This table lists the surface energy and mean nearest-neighbour distance of 12 films with (0001) faces. The values were calculated with SevenNet-l3i5 in SevenNet.

```
crystal         crystal structure    film  surface energy (J/m²)  mean nearest-neighbour distance (Å)
Re(0001)                      hcp  11.1 Å                    2.3                                 2.75
MnFe2(0001)             CdI2 type   9.7 Å                    2.1                                 2.32
GaRu3(0001)              P6_3/mmc   4.4 Å                    2.0                                 2.65
VSi2(0001)                 P6_422   8.5 Å                    1.9                                 2.52
Al2O3(0001)                  R-3c   4.3 Å                    1.6                                 1.75
CrSi2(0001)                P6_222  10.5 Å                    1.4                                 2.45
WSiGe(0001)                P3_212  11.1 Å                    1.2                                 2.54
AlGaO3(0001)                  R-3   4.4 Å                    1.0                                 1.82
GaInO3(0001)                  R-3  18.8 Å                    1.0                                 2.01
MgSiO3(0001)                  R-3  18.3 Å                    1.0                                 1.83
Nb3Te4(0001)               P6_3/m   9.0 Å                    0.6                                 2.76
Ga2InAu2(0001)           P6_3/mmc  19.3 Å                    0.6                                 2.67
```

I could not find a clear trend between the mean nearest-neighbour distance and the surface energy in this table. The mean nearest-neighbour distance ranges from 1.75 Å for Al2O3(0001) to 2.76 Å for Nb3Te4(0001). The mean nearest-neighbour distance of Re(0001) (2.75 Å) is almost equal to that of Nb3Te4(0001) (2.76 Å). Yet the surface energy differs clearly, with 2.3 J/m² for Re(0001) and 0.6 J/m² for Nb3Te4(0001).